Computed volumes per atom for crystals of space group Pmm2

This table holds volumes per atom for 15 crystals of space group Pmm2. The calculations used MACE-MPA-0 as implemented in MACE. The mean atomic mass is not a calculated result. It follows from the formula.

```
crystal,volume per atom (Å³),mean atomic mass (u)
GaAl3N4,10.3,26
ZrHf2SnO8,11.5,58
Hf2TaGeO8,11.0,62
Si2GeSn,24.6,62
FeCo2Ni4Ag,12.0,65
Mg2ScTa,20.6,69
HfTi2TaSi4,15.6,71
YInSeO,29.2,75
Ni2CuSn,13.3,75
NbWSiC,13.4,79
ZrHfTi2Se8,21.9,83
Ga4Sb3As,28.3,90
TaZn2SbAs4,25.5,92
Ag3Pd3Sn2,17.8,110
Sn2Pb2TeSeS2,30.1,115
```

In volume per atom, GaAl3N4 sits at the bottom with 10.3 Å³. Sn2Pb2TeSeS2 sits at the top with 30.1 Å³. The volume per atom and the mean atomic mass mostly go together: a larger volume per atom usually means a higher mean atomic mass.

YInSeO is an exception. Its volume per atom is larger than that of Ag3Pd3Sn2 (29.2 Å³ against 17.8 Å³), but its mean atomic mass is lower (75 u against 110 u). The mean volume per atom is 27.1 Å³ for the 3 crystals that contain selenium and 17.0 Å³ for the rest.